## Results for crystals that contain phosphorus: effective hole mass and effective electron mass

The table lists 16 crystals that contain phosphorus with their effective hole mass and effective electron mass. We calculated these values with PBEsol, using VASP.

\begin{tabular}{lrrr}
\hline
crystal & structure & hole mass (mₑ) & electron mass (mₑ) \\
\hline
AlIn3P4 & Amm2 & 0.2 & 0.10 \\
TaNb2PO10 & P4mm & 1.5 & 0.38 \\
AlGa2SbP2 & Imm2 & 0.2 & 0.16 \\
B3AsP2 & I-4m2 & 0.3 & 0.32 \\
Ga3SbAsP & Cm & 0.1 & 0.04 \\
GaIn3P4 & P3m1 & 0.2 & 0.07 \\
LiZnPTe2Se2 & C2 & 0.6 & 0.66 \\
Ga3As2P & Imm2 & 0.1 & 0.05 \\
Ga2AsP & R3m & 0.1 & 0.08 \\
AlInAsP & I2\_12\_12\_1 & 0.3 & 0.10 \\
Al4GaB3P8 & Cm & 0.3 & 0.36 \\
NaPdPSe4 & I4/mcm & 1.0 & 0.40 \\
AlIn3As2P2 & Pm & 0.1 & 0.04 \\
Na3PSe2S2 & P2\_1 & 0.8 & 0.55 \\
CsBe4P3 & P4/mmm & 0.3 & 0.35 \\
AlInP2 & Pmc2\_1 & 0.3 & 0.30 \\
\hline
\end{tabular}

A larger effective hole mass usually goes with a larger effective electron mass in this set. TaNb2PO10 and LiZnPTe2Se2 form an exception. TaNb2PO10 leads in effective hole mass, with 1.5 mₑ against 0.6 mₑ. Its effective electron mass is smaller nonetheless, with 0.38 mₑ against 0.66 mₑ.